In the table below, 10 crystals that contain strontium are listed together with their band gaps, which were calculated with PBEsol using PySCF. All calculations were performed on structures previously relaxed with r2SCAN. It should be noted that the mean atomic mass is taken from the formula rather than from the calculations. Measured band gaps are usually larger than those calculated with PBEsol.

```
crystal,structure,mean atomic mass (u),band gap (eV)
Sr2NbFeO6,P4/mmm,42,0.0
SrCa2Sb2,P-3m1,82,1.1
SrCa2P2,P-3m1,46,1.6
SrSnO3,I4/mcm,51,1.7
Sr2HfPbO6,Fm-3m,66,2.6
SrCaZr2O6,Cmmm,41,3.2
Sr2ZrHfO6,Fm-3m,54,3.4
BaSrHf2O6,P4/mmm,68,3.6
Sr2HfSnO6,Fm-3m,57,3.9
Sr2HfGeO6,Fm-3m,52,4.5
```

The mean atomic mass and the band gap do not appear to be related in any clear way here. Along Sr2HfGeO6 4.5 eV, Sr2HfSnO6 3.9 eV, Sr2HfPbO6 2.6 eV, where only one element moves down its group, each step is accompanied by a fall in the band gap.